Table of mean nearest-neighbour distance, density of states near the Fermi level, work function and surface energy for films with (010) faces that contain platinum

Each of the 12 films with (010) faces that contain platinum in the table has its mean nearest-neighbour distance, density of states near the Fermi level, work function and surface energy from a calculation with PBEsol, run in VASP.

| crystal | crystal structure | film | mean nearest-neighbour distance (Å) | DOS within 0.2 eV of the Fermi level (states/eV per atom) | work function (eV) | surface energy (J/m²) |
|---|---|---|---|---|---|---|
| PtIrSiGe(010) | P2_1/m | 5.4 Å | 2.3791 | 0.49 | 4.79 | 1.89 |
| PtIr3(010) | Pmmn | 5.8 Å | 2.6564 | 1.37 | 5.62 | 2.98 |
| TaAl2Pt(010) | Pmc2_1 | 11.3 Å | 2.6399 | 0.78 | 4.09 | 2.49 |
| CoPtSi2(010) | Pmc2_1 | 17.7 Å | 2.2831 | 0.29 | 4.80 | 2.36 |
| Zr2NiPt(010) | Amm2 | 5.1 Å | 2.6374 | 0.77 | 3.93 | 2.02 |
| NiPtGe2(010) | Pmc2_1 | 17.9 Å | 2.3921 | 0.45 | 4.77 | 1.91 |
| AgAuPt2(010) | C2/m | 7.0 Å | 2.6911 | 0.81 | 4.87 | 1.81 |
| NiPt5Si3(010) | Amm2 | 16.9 Å | 2.3850 | 0.24 | 5.20 | 1.75 |
| TiPtGe2(010) | Pmc2_1 | 12.9 Å | 2.5229 | 0.73 | 4.88 | 1.53 |
| HfPtSi2(010) | Pmc2_1 | 20.4 Å | 2.5331 | 0.54 | 3.48 | 2.67 |
| NbPt2(010) | Immm | 7.9 Å | 2.7331 | 0.72 | 4.71 | 3.00 |
| NiPtSi2(010) | Pmn2_1 | 10.7 Å | 2.3288 | 0.34 | 4.93 | 2.03 |

- The mean nearest-neighbour distance and the density of states near the Fermi level tend to rise together: a larger mean nearest-neighbour distance usually comes with a higher density of states near the Fermi level.
- NbPt2(010) and TaAl2Pt(010) go against the tendency. With 2.7331 Å against 2.6399 Å, the mean nearest-neighbour distance of NbPt2(010) is larger, while its density of states near the Fermi level, 0.72 states/eV per atom, is lower than that of TaAl2Pt(010), 0.78 states/eV per atom.
- The largest mean nearest-neighbour distance belongs to NbPt2(010) (2.7331 Å), the smallest mean nearest-neighbour distance to CoPtSi2(010) (2.2831 Å).